For 12 crystals that contain antimony, density, mean nearest-neighbour distance, formation energy and density of states near the Fermi level were calculated with LDA, using VASP.

| crystal | density (g/cm³) | mean nearest-neighbour distance (Å) | formation energy (eV/atom) | DOS within 0.2 eV of the Fermi level (states/eV per atom) |
|---|---|---|---|---|
| BaSb2 (P6/mmm) | 6.2 | 3.201 | -0.676 | 0.5 |
| Ba2SbAsS6 (Fm-3m) | 4.7 | 2.625 | -0.983 | 0.5 |
| MgZrSb2 (R-3m) | 6.1 | 2.901 | -0.439 | 0.4 |
| Cu3SbTe4 (I-42m) | 6.4 | 2.550 | -0.010 | 0.4 |
| Al2SbP (R-3m) | 4.5 | 2.601 | -0.185 | 0.4 |
| HfNi2Sb (Heusler) | 11.9 | 2.665 | -0.456 | 0.3 |
| InB3Sb4 (R3m) | 6.3 | 2.330 | 0.414 | 0.3 |
| Li2Zn2AlSb (R3m) | 4.6 | 2.619 | -0.216 | 0.3 |
| Hf2Be2AlSb (P-6m2) | 9.2 | 2.455 | -0.231 | 0.2 |
| AlB3SbN3 (P3m1) | 4.9 | 1.751 | -0.733 | 0.1 |
| Sb4TeSO4 (Cmmm) | 7.1 | 2.422 | -1.093 | 0.1 |
| Ga2SbP (R3m) | 5.1 | 2.411 | -0.185 | 0.0 |

Of all crystals here, BaSb2 has the largest mean nearest-neighbour distance and AlB3SbN3 the smallest. Where the mean nearest-neighbour distance is larger, the density of states near the Fermi level is usually higher too. An exception: HfNi2Sb has a larger mean nearest-neighbour distance than Cu3SbTe4 (2.665 Å against 2.550 Å), while its density of states near the Fermi level is lower (0.3 states/eV per atom against 0.4 states/eV per atom). Whether each of these crystals can be made is beyond what these calculations show. Some are known only on paper.